Calculations with r2SCAN in the unnamed plane-wave code were carried out for 11 crystals that contain caesium, and the resulting mean nearest-neighbour distance and bulk modulus are tabulated below.

```
crystal	structure	mean nearest-neighbour distance (Å)	bulk modulus (GPa)
CsSnI3	cubic perovskite	3.37	17.5
CsRbPb2I6	Pmn2_1	3.32	13.0
Cs3RbH4	Pm-3m	3.15	10.1
Cs2InBiBr6	Fm-3m	3.14	16.3
Cs2InSbBr6	Fm-3m	3.10	17.0
CsSnCl3	cubic perovskite	3.02	25.8
Cs2WCl6	Fm-3m	2.66	12.4
Cs2NaMoF6	Fm-3m	2.31	41.9
CsLiMoO4	F-43m	2.03	36.6
CsLiCrO4	F-43m	1.92	39.1
CsScMo2O8	P-3m1	1.91	29.8
```

On the whole, a higher bulk modulus is accompanied by a smaller mean nearest-neighbour distance, though some exceptions occur. If CsSnI3 is compared with Cs2WCl6, the tendency is seen to be reversed. The bulk modulus of CsSnI3 (17.5 GPa) is higher than that of Cs2WCl6 (12.4 GPa), whereas its mean nearest-neighbour distance (3.37 Å) is larger than that of Cs2WCl6 (2.66 Å). The 3 crystals that contain molybdenum have a mean bulk modulus of 36.1 GPa, whereas the mean for the others is 18.9 GPa. Of the crystals listed, Cs2NaMoF6 has the highest bulk modulus (41.9 GPa), while Cs3RbH4 has the lowest bulk modulus (10.1 GPa).